For 6 crystals of space group P3m1 that contain carbon, the density and lattice parameter a were computed with VASP 6.6.1 using rev-vdW-DF2. The values are collected in the table below. As for the mean atomic mass, it follows from the formula alone and is not a product of the calculations.

```
crystal      density (g/cm³)  a (Å)  mean atomic mass (u)
GeAs2Te5C               6.44  3.994                    97
GeSn3C2                 6.26  3.778                    75
Ta3Ge2Sn3C4             8.31  3.392                    91
TiPbSeC                 6.94  3.319                    87
ZrSi2SnC2               5.31  3.140                    48
VSi3C4                  3.55  3.093                    23
```

A larger lattice parameter a generally goes along with a higher mean atomic mass in this table. Counter to this trend, the lattice parameter a of GeSn3C2 (3.778 Å) is larger than that of Ta3Ge2Sn3C4 (3.392 Å), and yet the mean atomic mass of GeSn3C2 (75 u) is lower than that of Ta3Ge2Sn3C4 (91 u). The largest lattice parameter a in the table, 3.994 Å, belongs to GeAs2Te5C, whereas VSi3C4 has the smallest, 3.093 Å. Of the crystals listed, 3 contain germanium. Their mean lattice parameter a is 3.721 Å, against 3.184 Å for the remainder.